The longitudinal speed of sound and minimum optical phonon frequency of 12 crystals that contain iron were calculated with SevenNet at the SevenNet-l3i5 level and are collected in the table. The mean atomic mass is not a calculated result but follows from the formula.

| crystal | structure | longitudinal speed of sound (km/s) | min. optical phonon at Γ (cm⁻¹) | mean atomic mass (u) |
|---|---|---|---|---|
| CdFeIrPb | P4mm | 3.373 | 74.5 | 142 |
| FePdSn2 | P6/mmm | 4.032 | 15.5 | 100 |
| MnFeNiPt | Pmmm | 4.390 | 69.7 | 91 |
| TiFeNi3Pd3 | P-4m2 | 5.268 | 86.7 | 75 |
| Fe3Ni7PdPt | Pmmm | 5.582 | 72.5 | 73 |
| MnFeNi9Pt | P4mm | 5.460 | 84.7 | 70 |
| Fe2NiRu | P2/m | 5.886 | -34.8 | 68 |
| FeCu3 | P4/mmm | 5.384 | 107.4 | 62 |
| Fe3CoNi8 | Pmmm | 5.946 | 101.0 | 58 |
| Fe7Cu | Fm-3m | 4.353 | 101.2 | 57 |
| Cr6FeNi | Pm-3 | 6.519 | 122.4 | 53 |
| Sr2TaFeO6 | P4/mmm | 6.438 | 70.9 | 51 |

On the whole, the mean atomic mass is lower where the longitudinal speed of sound is higher. Not every pair fits. Fe3Ni7PdPt has a longitudinal speed of sound of 5.582 km/s and Fe7Cu one of 4.353 km/s, yet the mean atomic mass of Fe3Ni7PdPt (73 u) is higher than that of Fe7Cu (57 u). Splitting the table, the 7 crystals that contain nickel give a mean longitudinal speed of sound of 5.579 km/s, the remainder 4.716 km/s. Of these crystals, Cr6FeNi has the highest longitudinal speed of sound, at 6.519 km/s, whilst CdFeIrPb has the lowest longitudinal speed of sound, at 3.373 km/s.

A negative frequency in this table marks an imaginary phonon mode, and a structure with one is not stable in this form.